In this section we compare 12 crystals of space group P-3m1. With TASK in GPAW, we calculate their band gaps, which the table lists. The calculations use crystal structures that we relax beforehand with PBEsol. The formula of each crystal fixes its mean atomic mass, so this column is not a result of the calculations.

\begin{tabular}{lrr}
\hline
crystal & band gap (eV) & mean atomic mass (u) \\
\hline
Pb3Se2S & 1.21 & 135.3 \\
SrMg2Bi2 & 2.05 & 110.8 \\
GePb2S3 & 0.80 & 97.2 \\
Sn3Se2S & 0.00 & 91.0 \\
CaCd2As2 & 1.51 & 82.9 \\
SrMg2Sb2 & 2.09 & 76.0 \\
SrCd2P2 & 1.82 & 74.9 \\
CaCd2P2 & 1.98 & 65.4 \\
CaZn2As2 & 1.45 & 64.1 \\
SrMg2As2 & 2.47 & 57.2 \\
CaMg2As2 & 2.35 & 47.7 \\
Mg4ZnCdO6 & 3.55 & 30.9 \\
\hline
\end{tabular}

The band gap and the mean atomic mass mostly move in opposite directions: a larger band gap usually comes with a lower mean atomic mass. SrMg2Bi2 does not follow this trend. Its band gap is larger than that of CaZn2As2 (2.05 eV against 1.45 eV), but its mean atomic mass is higher (110.8 u against 64.1 u). We find a further exception in Pb3Se2S and Sn3Se2S. Although Pb3Se2S has the larger band gap (1.21 eV for Pb3Se2S, 0.00 eV for Sn3Se2S), its mean atomic mass of 135.3 u is higher than the 91.0 u of Sn3Se2S.